Using PBEsol in SIESTA, we calculated the band gaps of 6 crystals that contain tellurium, and the results are listed below. The geometries come from an earlier relaxation with rVV10. For mean atomic mass, the formula is all that is needed, so this column is not a calculated property.

```
crystal      structure  mean atomic mass (u)  band gap (eV)
Ta2Re2Te7Se       P3m1                142.21          0.000
GeBi2Sb2Te7       P3m1                135.61          0.288
Re2Sn2Te7Se       P3m1                131.83          0.000
ScGaGe2Te5        P3m1                 99.77          0.000
GeSb2Te2S2         R3m                 90.78          0.367
Ge4TeSe2S           Pm                 76.02          0.715
```

On the whole, band gap and mean atomic mass pull in opposite directions here: where the band gap is larger, the mean atomic mass is usually lower. Exceptions exist. For GeBi2Sb2Te7, the band gap is 0.288 eV and the mean atomic mass 135.61 u, for ScGaGe2Te5 they are 0.000 eV and 99.77 u, so the band gap of GeBi2Sb2Te7 is larger while its mean atomic mass is higher.

PBEsol generally gives band gaps below the measured ones. Calculations of this kind say nothing about whether all these crystals can be made. Some of them exist only as predictions.